## Crystals with the wurtzite structure: lattice parameter a and minimum optical phonon frequency

This screening covers 12 crystals with the wurtzite structure. For each crystal, the lattice parameter a and minimum optical phonon frequency were computed at the vdW-DF-cx level using SIESTA 5.4.2.

| crystal | a (Å) | min. optical phonon at Γ (cm⁻¹) |
|---|---|---|
| BP | 3.214 | 207.19 |
| LiF | 3.210 | 158.27 |
| GaN | 3.209 | 142.31 |
| InN | 3.581 | 79.36 |
| GaP | 3.874 | 70.51 |
| LiCl | 3.989 | 66.38 |
| ZnSe | 4.038 | 59.33 |
| SiSn | 4.262 | 43.86 |
| InP | 4.191 | 43.19 |
| LiBr | 4.227 | 42.38 |
| GaSb | 4.360 | 33.66 |
| LiI | 4.582 | 24.71 |

The minimum optical phonon frequency of BP is the highest in this set, at 207.19 cm⁻¹. At the other end, LiI has a minimum optical phonon frequency of 24.71 cm⁻¹. There is an inverse tendency between minimum optical phonon frequency and lattice parameter a. Crystals with a higher minimum optical phonon frequency mostly show a smaller lattice parameter a.

BP and GaN run against this trend. BP has the higher minimum optical phonon frequency (207.19 cm⁻¹ against 142.31 cm⁻¹). Yet its lattice parameter a is larger, at 3.214 Å against 3.209 Å. For LiF 158.27 cm⁻¹, LiCl 66.38 cm⁻¹, LiBr 42.38 cm⁻¹, LiI 24.71 cm⁻¹, the minimum optical phonon frequency decreases monotonically. The only change along the series is one element descending its group.